# Computed formation energy, density and heat capacity at 300 K of selected crystals that contain nitrogen

For 7 crystals that contain nitrogen, the table lists formation energy, density and heat capacity at 300 K as calculated at the PET-OMAD-S level in UPET 0.3.1.

```json
[
  {"crystal": "BN", "structure": "wurtzite", "formation energy (eV/atom)": -1.37, "density (g/cm³)": 3.508, "isobaric heat capacity at 300 K (J/(K·mol of atoms))": 9},
  {"crystal": "ScAlGa2N4", "structure": "Cmmm", "formation energy (eV/atom)": -0.93, "density (g/cm³)": 5.779, "isobaric heat capacity at 300 K (J/(K·mol of atoms))": 20},
  {"crystal": "Al2PN", "structure": "P-4m2", "formation energy (eV/atom)": -0.76, "density (g/cm³)": 2.779, "isobaric heat capacity at 300 K (J/(K·mol of atoms))": 19},
  {"crystal": "B3PN2", "structure": "Imm2", "formation energy (eV/atom)": -0.63, "density (g/cm³)": 3.318, "isobaric heat capacity at 300 K (J/(K·mol of atoms))": 12},
  {"crystal": "AlIn2N3", "structure": "P3m1", "formation energy (eV/atom)": -0.41, "density (g/cm³)": 5.993, "isobaric heat capacity at 300 K (J/(K·mol of atoms))": 19},
  {"crystal": "In2AsN", "structure": "P-4m2", "formation energy (eV/atom)": 0.08, "density (g/cm³)": 6.231, "isobaric heat capacity at 300 K (J/(K·mol of atoms))": 22},
  {"crystal": "InN", "structure": "rock salt", "formation energy (eV/atom)": 0.15, "density (g/cm³)": 8.502, "isobaric heat capacity at 300 K (J/(K·mol of atoms))": 22}
]
```

Crystals with a higher density mostly have a higher formation energy as well. The tendency does not hold for BN and Al2PN. Although BN has the higher density, 3.508 g/cm³ compared with 2.779 g/cm³, its formation energy of -1.37 eV/atom is lower than the -0.76 eV/atom of Al2PN. The formation energy ranges from -1.37 eV/atom for BN to 0.15 eV/atom for InN.